The following table holds calculated values of the defect formation energy, maximum shift of a host atom, outward shift of the neighbours and density of states near the Fermi level for 7 point defects in crystals that contain carbon. The calculations were done with r2SCAN+D3(BJ)-ATM in the unnamed plane-wave code.

| crystal | crystal structure | defect | defect formation energy (eV) | max. shift of a host atom (Å) | mean outward shift of neighbours (Å) | DOS within 0.4 eV of the Fermi level (states/eV per atom) |
|---|---|---|---|---|---|---|
| Zr3CN | R-3 | C-on-N antisite, cell of 30 atoms | 2.1 | 0.03 | 0.017 | 0.6 |
| Ti3VSi2C2 | P3m1 | C vacancy (next to 6 Ti), cell of 31 atoms | 3.0 | 0.05 | 0.048 | 0.5 |
| Ti3WC4 | R-3m | C vacancy (next to 3 Ti and 3 W), cell of 31 atoms | 0.4 | 0.07 | 0.061 | 0.3 |
| TiTaAlC | P6_3mc | Ti vacancy, cell of 31 atoms | 5.2 | 0.08 | 0.074 | 0.3 |
| Ti3Mo3P4C2 | P-3m1 | P-on-C antisite, cell of 48 atoms | −0.7 | 0.16 | 0.139 | 0.4 |
| TiMoSi2C4 | P3m1 | Si vacancy (site 2 of 2), cell of 31 atoms | 4.1 | 0.30 | 0.250 | 0.2 |
| Si2GeC | P3m1 | Ge-on-C antisite (site 2 of 2), cell of 32 atoms | 0.2 | 0.47 | 0.278 | 0.1 |

The order of the crystals by maximum shift of a host atom is the same as their order by outward shift of the neighbours, for every crystal in the table.